### Computed elastic constant C33 and band gap for crystals of space group P6_3mc

Here are elastic constant C33 and band gap of 12 crystals of space group P6_3mc. Every number comes from a PBEsol calculation in the unnamed code.

| crystal | C33 (GPa) | band gap (eV) |
|---|---|---|
| NaHgP | 37.68 | 0.00 |
| ScAlAu | 108.49 | 0.00 |
| ScCdGe | 114.16 | 0.00 |
| Ga2InAs3 | 137.24 | 0.00 |
| Y2AlN3 | 144.64 | 1.74 |
| MgZn2O3 | 187.55 | 1.31 |
| SrNiO3 | 214.42 | 1.13 |
| ZrNiGe | 233.03 | 0.00 |
| NbNiGe | 255.98 | 0.00 |
| TaNiGe | 277.76 | 0.00 |
| TiMoSiC | 334.21 | 0.00 |
| VSiC2 | 355.71 | 0.00 |

In this set, elastic constant C33 does not follow band gap in any clear way. Of all entries, VSiC2 has the highest elastic constant C33, at 355.71 GPa. NaHgP has the lowest, at 37.68 GPa.